## Calculated Grüneisen parameter, entropy at 298 K, c-axis thermal expansion coefficient at 300 K and heat capacity at 300 K of crystals of three elements

Calculations with PET-OMAD-S in UPET 0.3.1 supply the Grüneisen parameter, entropy at 298 K, c-axis thermal expansion coefficient at 300 K and heat capacity at 300 K of the 17 crystals of three elements shown below.

```json
[
  {"crystal": "CsBiSe2", "structure": "R-3m", "Grüneisen parameter at 300 K": 1.88, "entropy at 298 K (J/(K·mol of atoms))": 50.1, "c-axis thermal expansion coefficient at 300 K (×10⁻⁶/K)": 99.4, "isobaric heat capacity at 300 K (J/(K·mol of atoms))": 25.54},
  {"crystal": "LiNO3", "structure": "R-3c", "Grüneisen parameter at 300 K": 1.68, "entropy at 298 K (J/(K·mol of atoms))": 16.4, "c-axis thermal expansion coefficient at 300 K (×10⁻⁶/K)": 47.4, "isobaric heat capacity at 300 K (J/(K·mol of atoms))": 16.71},
  {"crystal": "RbAuTe", "structure": "P6_3/mmc", "Grüneisen parameter at 300 K": 1.21, "entropy at 298 K (J/(K·mol of atoms))": 52.8, "c-axis thermal expansion coefficient at 300 K (×10⁻⁶/K)": 41.2, "isobaric heat capacity at 300 K (J/(K·mol of atoms))": 25.12},
  {"crystal": "Ni3Pb2Se2", "structure": "R-3m", "Grüneisen parameter at 300 K": 2.14, "entropy at 298 K (J/(K·mol of atoms))": 43.8, "c-axis thermal expansion coefficient at 300 K (×10⁻⁶/K)": 17.1, "isobaric heat capacity at 300 K (J/(K·mol of atoms))": 25.19},
  {"crystal": "LiGaO2", "structure": "R-3m", "Grüneisen parameter at 300 K": 1.53, "entropy at 298 K (J/(K·mol of atoms))": 16.9, "c-axis thermal expansion coefficient at 300 K (×10⁻⁶/K)": 16.5, "isobaric heat capacity at 300 K (J/(K·mol of atoms))": 19.85},
  {"crystal": "Al2GaN3", "structure": "I4/mmm", "Grüneisen parameter at 300 K": 2.01, "entropy at 298 K (J/(K·mol of atoms))": 13.5, "c-axis thermal expansion coefficient at 300 K (×10⁻⁶/K)": 10.7, "isobaric heat capacity at 300 K (J/(K·mol of atoms))": 17.96},
  {"crystal": "TiNbN2", "structure": "P-6m2", "Grüneisen parameter at 300 K": 2.06, "entropy at 298 K (J/(K·mol of atoms))": 14.5, "c-axis thermal expansion coefficient at 300 K (×10⁻⁶/K)": 9.4, "isobaric heat capacity at 300 K (J/(K·mol of atoms))": 18.67},
  {"crystal": "CoRuSi2", "structure": "P4/mmm", "Grüneisen parameter at 300 K": 2.61, "entropy at 298 K (J/(K·mol of atoms))": 25.9, "c-axis thermal expansion coefficient at 300 K (×10⁻⁶/K)": 8.6, "isobaric heat capacity at 300 K (J/(K·mol of atoms))": 22.81},
  {"crystal": "VWSi4", "structure": "P4/mmm", "Grüneisen parameter at 300 K": 1.64, "entropy at 298 K (J/(K·mol of atoms))": 20.7, "c-axis thermal expansion coefficient at 300 K (×10⁻⁶/K)": 7.3, "isobaric heat capacity at 300 K (J/(K·mol of atoms))": 21.55},
  {"crystal": "Sc2AlN3", "structure": "I4/mmm", "Grüneisen parameter at 300 K": 2.33, "entropy at 298 K (J/(K·mol of atoms))": 15.3, "c-axis thermal expansion coefficient at 300 K (×10⁻⁶/K)": 6.6, "isobaric heat capacity at 300 K (J/(K·mol of atoms))": 18.92},
  {"crystal": "GaAuO2", "structure": "P6_3/mmc", "Grüneisen parameter at 300 K": 1.40, "entropy at 298 K (J/(K·mol of atoms))": 23.4, "c-axis thermal expansion coefficient at 300 K (×10⁻⁶/K)": 5.3, "isobaric heat capacity at 300 K (J/(K·mol of atoms))": 20.22},
  {"crystal": "AlGa2Sb3", "structure": "P3m1", "Grüneisen parameter at 300 K": 0.64, "entropy at 298 K (J/(K·mol of atoms))": 37.2, "c-axis thermal expansion coefficient at 300 K (×10⁻⁶/K)": 5.0, "isobaric heat capacity at 300 K (J/(K·mol of atoms))": 23.56},
  {"crystal": "InAuO2", "structure": "P6_3/mmc", "Grüneisen parameter at 300 K": 0.89, "entropy at 298 K (J/(K·mol of atoms))": 27.0, "c-axis thermal expansion coefficient at 300 K (×10⁻⁶/K)": 3.4, "isobaric heat capacity at 300 K (J/(K·mol of atoms))": 20.57},
  {"crystal": "Al3BAs4", "structure": "R3m", "Grüneisen parameter at 300 K": 0.59, "entropy at 298 K (J/(K·mol of atoms))": 25.8, "c-axis thermal expansion coefficient at 300 K (×10⁻⁶/K)": 1.6, "isobaric heat capacity at 300 K (J/(K·mol of atoms))": 21.51},
  {"crystal": "In4SbAs3", "structure": "P3m1", "Grüneisen parameter at 300 K": 0.48, "entropy at 298 K (J/(K·mol of atoms))": 41.2, "c-axis thermal expansion coefficient at 300 K (×10⁻⁶/K)": 1.2, "isobaric heat capacity at 300 K (J/(K·mol of atoms))": 23.98},
  {"crystal": "Ga2PN", "structure": "R3m", "Grüneisen parameter at 300 K": 0.97, "entropy at 298 K (J/(K·mol of atoms))": 22.7, "c-axis thermal expansion coefficient at 300 K (×10⁻⁶/K)": 1.0, "isobaric heat capacity at 300 K (J/(K·mol of atoms))": 20.68},
  {"crystal": "KSnP", "structure": "P6_3mc", "Grüneisen parameter at 300 K": 0.41, "entropy at 298 K (J/(K·mol of atoms))": 38.1, "c-axis thermal expansion coefficient at 300 K (×10⁻⁶/K)": -38.3, "isobaric heat capacity at 300 K (J/(K·mol of atoms))": 23.64}
]
```

At the upper end of the range in c-axis thermal expansion coefficient at 300 K stands CsBiSe2, with 99.4 ×10⁻⁶/K. At the lower end stands KSnP, with -38.3 ×10⁻⁶/K. In general, a larger c-axis thermal expansion coefficient at 300 K is accompanied by a larger Grüneisen parameter, though the relation is not strict.

An exception is found in RbAuTe and Sc2AlN3. The c-axis thermal expansion coefficient at 300 K of RbAuTe is larger (41.2 ×10⁻⁶/K against 6.6 ×10⁻⁶/K), but its Grüneisen parameter, at 1.21, is smaller than that of Sc2AlN3, at 2.33. A further exception is found in LiNO3 and CoRuSi2: LiNO3 has the larger c-axis thermal expansion coefficient at 300 K (47.4 ×10⁻⁶/K against 8.6 ×10⁻⁶/K), yet its Grüneisen parameter (1.68) is smaller than that of CoRuSi2 (2.61).